Calculated volume per atom and maximum zone-centre phonon frequency without LO shift across crystals of space group Cmmm

The table below collects the calculated volume per atom and maximum zone-centre phonon frequency without LO shift of 17 crystals of space group Cmmm, obtained with r2SCAN in the unnamed plane-wave code.

| crystal | volume per atom (Å³) | max. phonon at Γ, no LO shift (cm⁻¹) |
|---|---|---|
| GaIn3 | 24.3 | 122.8 |
| Mg3ZnSe4 | 20.1 | 321.4 |
| Bi4TeSO4 | 19.1 | 468.3 |
| ZrHfN | 15.8 | 554.2 |
| TiNbAl6 | 15.7 | 390.0 |
| Ta2O5 | 13.8 | 858.5 |
| KTaO3 | 13.4 | 818.0 |
| SrCu2O3 | 13.2 | 600.2 |
| HfNbO4 | 12.2 | 773.6 |
| InWO4 | 12.0 | 816.8 |
| ThTiB4 | 11.4 | 838.4 |
| WMoO4 | 11.0 | 723.4 |
| Sc3AlN4 | 10.7 | 709.6 |
| GaMoO4 | 10.4 | 835.3 |
| ZrSiO4 | 10.3 | 856.2 |
| AlWO4 | 9.9 | 890.4 |
| Si3SnO8 | 8.8 | 923.3 |

Broadly, the maximum zone-centre phonon frequency without LO shift and the volume per atom move in opposite directions, with some exceptions. Against this tendency, Ta2O5 has a higher maximum zone-centre phonon frequency without LO shift than Sc3AlN4 (858.5 cm⁻¹ against 709.6 cm⁻¹) but a larger volume per atom (13.8 Å³ against 10.7 Å³).